The following table gives calculated maximum lasting d-shell moment and Sommerfeld coefficient for 6 crystals of space group P-4m2. The calculations used PBEsol+DMFT and were carried out with w2dynamics. The geometries used here were obtained from an earlier relaxation with PBEsol. DMFT describes the paramagnet at 600 K. Mean atomic masses are included for reference. They follow from the formula of each crystal.

\begin{tabular}{lrrr}
\hline
crystal & mean atomic mass (u) & max. lasting moment of a d shell (μB) & Sommerfeld coefficient γ (mJ/(K²·mol of atoms)) \\
\hline
In2Ni2SnSb & 97.9 & 0.04 & 1.102 \\
ZnCuS2 & 48.3 & 0.04 & 1.618 \\
Ti2MnAl2FeNi2 & 47.2 & 0.48 & 2.406 \\
Ti2MnAl2FePd2 & 59.2 & 0.73 & 2.806 \\
CrPt2W5 & 170.2 & 0.89 & 3.255 \\
Ti2MnAl2FePt2 & 81.3 & 1.01 & 3.795 \\
\hline
\end{tabular}

As a tendency, the Sommerfeld coefficient is larger for crystals whose maximum lasting d-shell moment is larger. Along the series Ti2MnAl2FeNi2 2.406 mJ/(K²·mol of atoms), Ti2MnAl2FePd2 2.806 mJ/(K²·mol of atoms), Ti2MnAl2FePt2 3.795 mJ/(K²·mol of atoms), in which one element is replaced by the next one down its group, the Sommerfeld coefficient increases at each step. Separating the 3 crystals that contain iron from the others gives mean values of the Sommerfeld coefficient of 3.002 mJ/(K²·mol of atoms) and 1.992 mJ/(K²·mol of atoms), respectively.